## Computed minimum direct gaps, crystals that contain tellurium

We calculate the minimum direct gaps of 10 crystals that contain tellurium with r2SCAN, using the unnamed plane-wave code, and collect the results in the table below. A relaxation with r2SCAN+rVV10 provides the crystal structures for these calculations. The column for mean atomic mass comes from the formula alone.

```
crystal      structure  mean atomic mass (u)  minimum direct gap (eV)
Mo2Te3S             Cm                   101                     1.09
Mo4Te5S3            Cm                    93                     1.08
W2Te3Se           P3m1                   138                     0.90
Sc2Te2Se          R-3m                    85                     1.29
Sc3BiTe2Se4         Cm                    91                     1.17
W3MoTe8          P-6m2                   139                     0.94
Mo2Te3Se          P3m1                   109                     0.84
WMo3Te6Se2        P3m1                   116                     0.37
Bi4Te3S3          C2/m                   131                     0.19
SnTe              Pnma                   123                     0.78
```

- The minimum direct gap ranges from 0.19 eV for Bi4Te3S3 to 1.29 eV for Sc2Te2Se.
- The table shows a tendency for mean atomic mass to fall where minimum direct gap rises.
- Compare W3MoTe8 with WMo3Te6Se2: W3MoTe8 has the larger minimum direct gap, 0.94 eV against 0.37 eV, while its mean atomic mass of 139 u is higher than the 116 u of WMo3Te6Se2.